### Density and static permittivity of crystals of two elements

We calculated the density and static permittivity of 8 crystals of two elements with PBE+D3(BJ), running the calculations in VASP. The table gathers the results. The mean atomic mass was not calculated in the usual sense. You can get it from the formula alone.

```
crystal    structure  density (g/cm³)  mean atomic mass (u)  static relative permittivity
SiS2            Ibam             2.15                 30.74                             5
SiC           P6_3mc             3.24                 20.05                            10
CaBr2         rutile             3.35                 66.63                             8
AlAs     zinc blende             3.72                 50.95                            11
MoO3            Ama2             3.85                 35.99                            10
BeSe     zinc blende             4.37                 43.99                             8
SnF4          I4/mmm             4.68                 38.94                             9
CdBr2         P6_3mc             5.20                 90.74                             8
```

The highest static permittivity belongs to AlAs (11), the lowest to SiS2 (5). Knowing the static permittivity of a crystal in this table tells you little about its mean atomic mass.